# Point defects in crystals that contain germanium compared by change in volume per atom and substitution energy

The table below lists the change in volume per atom and substitution energy of 9 point defects in crystals that contain germanium, calculated with PET-OMat-S+D3(BJ) in UPET.

```
crystal	crystal structure	defect	change in volume (%)	substitution energy (eV)
ZrHfGe2O8	I-4	In-doped, cell of 24 atoms	3.983	2.70
Ge2SnO6	C2/c	Sb-doped, cell of 36 atoms	0.986	1.55
Ba2Ge	Pnma	Al-doped, cell of 24 atoms	0.814	1.59
Y2Ge2O7	Fd-3m	Ga-doped, cell of 44 atoms	0.627	0.97
Ge3N4	Fd-3m	Al-doped, cell of 28 atoms	0.152	-1.30
MgZnGeO4	Imma	Cu-doped, cell of 28 atoms	-0.340	2.18
ZnGeO3	R-3	B-doped, cell of 40 atoms	-0.435	0.14
Zn4GeSnO8	F-43m	Al-doped, cell of 28 atoms	-0.887	-3.25
Sr2GeS4	P2_1/m	Ca-doped, cell of 28 atoms	-1.162	0.45
```

On the whole, crystals with a higher substitution energy also tend to have a larger change in volume per atom, although the trend is not without exceptions. The tendency does not hold for Cu-doped MgZnGeO4 and Sb-doped Ge2SnO6. With a higher substitution energy (2.18 eV against 1.55 eV), Cu-doped MgZnGeO4 still has a smaller change in volume per atom (-0.340 % against 0.986 %). In the table, In-doped ZrHfGe2O8 has the highest substitution energy and Al-doped Zn4GeSnO8 the lowest, with values of 2.70 eV and -3.25 eV respectively.